Calculated formation energy and band gap of crystals of 5 elements

Below are 11 crystals of 5 elements. For each one, unnamed-code calculations at the rVV10 level give the formation energy and band gap shown.

```
crystal,formation energy (eV/atom),band gap (eV)
AsH2C8SF3 (P-1),-0.32,0.97
Ti2WTe2Se2S2 (P3m1),-0.70,0.00
GaGe2SbTeSe4 (P3m1),-0.24,0.15
W2Sn2Te3SeS4 (P3m1),-0.19,0.00
Ta2Nb2Te3Se2S3 (P3m1),-0.71,0.00
TiAl2GaSb2As2 (P-4m2),-0.20,0.00
WMo2Te2Se2S2 (P3m1),-0.49,0.00
Nb2W2Te4SeS3 (P3m1),-0.49,0.00
Au2Bi2PNCl2 (R3m),0.16,0.00
Ta2W2Te4SeS3 (P3m1),-0.42,0.00
Ge3Sn2Pb3Te2Se6 (Cm),-0.34,0.74
```

Au2Bi2PNCl2 has the highest formation energy in the table, 0.16 eV/atom, and Ta2Nb2Te3Se2S3 has the lowest, -0.71 eV/atom. If you sort by formation energy, the band gaps come out with no clear pattern. Split the table into the 8 crystals that contain selenium and the rest. The mean formation energy is -0.45 eV/atom in the first group and -0.12 eV/atom in the second.